**Computed lattice parameter a and maximum zone-centre phonon frequency without LO shift for crystals with the zinc-blende structure**

Here are the calculated lattice parameter a and maximum zone-centre phonon frequency without LO shift of 15 crystals with the zinc-blende structure. Method: PBEsol+D3(BJ), run in SIESTA. Unlike the other columns, the mean atomic mass follows directly from the formula.

```
crystal  mean atomic mass (u)  a (Å)  max. phonon at Γ, no LO shift (cm⁻¹)
ZnO                      40.7   4.53                                427.70
GaN                      41.9   4.49                                554.72
GaP                      50.3   5.42                                373.49
MgSe                     51.6   5.92                                288.01
ZnSe                     72.2   5.63                                226.84
GaAs                     72.3   5.64                                273.47
InP                      72.9   5.86                                310.55
MgTe                     76.0   6.40                                258.67
InAs                     94.9   6.07                                222.00
CdSe                     95.7   6.00                                186.83
ZnTe                     96.5   6.06                                198.46
CdTe                    120.0   6.43                                157.15
HgSe                    139.8   6.14                                159.95
PbSe                    143.1   6.79                                122.85
HgTe                    164.1   6.50                                137.53
```

The highest maximum zone-centre phonon frequency without LO shift is found for GaN (554.72 cm⁻¹), the lowest maximum zone-centre phonon frequency without LO shift for PbSe (122.85 cm⁻¹). Where the maximum zone-centre phonon frequency without LO shift is higher, the mean atomic mass is usually lower.

InP is an exception. Its maximum zone-centre phonon frequency without LO shift is higher than that of ZnSe (310.55 cm⁻¹ against 226.84 cm⁻¹), but its mean atomic mass is higher (72.9 u against 72.2 u). Of the crystals, 3 contain gallium. Their mean maximum zone-centre phonon frequency without LO shift is 400.56 cm⁻¹, against 224.71 cm⁻¹ for the others. Replacing one element by the next in its group lowers the maximum zone-centre phonon frequency without LO shift each time (GaN 554.72 cm⁻¹, GaP 373.49 cm⁻¹, GaAs 273.47 cm⁻¹).